## Maximum atomic spin moment, density of states near the Fermi level and degree of spin polarisation near the Fermi level of crystals that contain nickel

The table lists the maximum atomic spin moment, density of states near the Fermi level and degree of spin polarisation near the Fermi level of 18 crystals that contain nickel, which we calculate with LDA in SIESTA 5.4.2. We use crystal structures that were previously relaxed with PBE.

| crystal | structure | max. spin moment of an atom (μB) | DOS within 0.2 eV of the Fermi level (states/eV per atom) | degree of spin polarisation (%) |
|---|---|---|---|---|
| Co2NiCu4Pt | P4mm | 1.6 | 0.8 | 54.1 |
| CdNiAg3Se4 | P-43m | 0.6 | 0.8 | 0.7 |
| Fe2CoNi3Pd2 | Pmm2 | 3.1 | 0.8 | 63.2 |
| Al2Ni3Pt3 | Pmmm | 0.3 | 0.9 | 22.4 |
| Mn3FeNi4 | Cmmm | 3.4 | 0.9 | 55.1 |
| FeCoNi2 | Pmm2 | 2.5 | 1.0 | 62.8 |
| FeCoNi2B2 | Fmm2 | 1.9 | 1.0 | 35.9 |
| Fe4Co3Ni | Cmmm | 2.7 | 1.1 | 71.8 |
| FeNiPt2 | P4/mmm | 2.9 | 1.2 | 37.7 |
| MnNi2Pd | P4mm | 3.7 | 1.3 | 60.4 |
| MnCoNi6 | P4/mmm | 3.1 | 1.3 | 64.5 |
| CoNi2Cu | Cmmm | 1.6 | 1.3 | 72.4 |
| Co3Ni2Pd2 | R3m | 1.7 | 1.4 | 72.0 |
| Ni2Cu | CdI2 type | 0.4 | 1.4 | 68.5 |
| CoNi2Pd | Cmmm | 1.8 | 1.5 | 77.8 |
| MnNi6Pd | P4/mmm | 3.0 | 1.6 | 43.1 |
| Ni2Au | C2/m | 0.6 | 1.6 | 74.8 |
| Ni3Pt | C2/c | 0.7 | 1.7 | 71.8 |

The density of states near the Fermi level and the maximum atomic spin moment show no clear relation in this table. The 4 crystals that contain manganese have a mean maximum atomic spin moment of 3.3 μB, and the others one of 1.6 μB. The largest maximum atomic spin moment belongs to MnNi2Pd, with 3.7 μB. At the other end, the maximum atomic spin moment of Al2Ni3Pt3 is smallest, with 0.3 μB.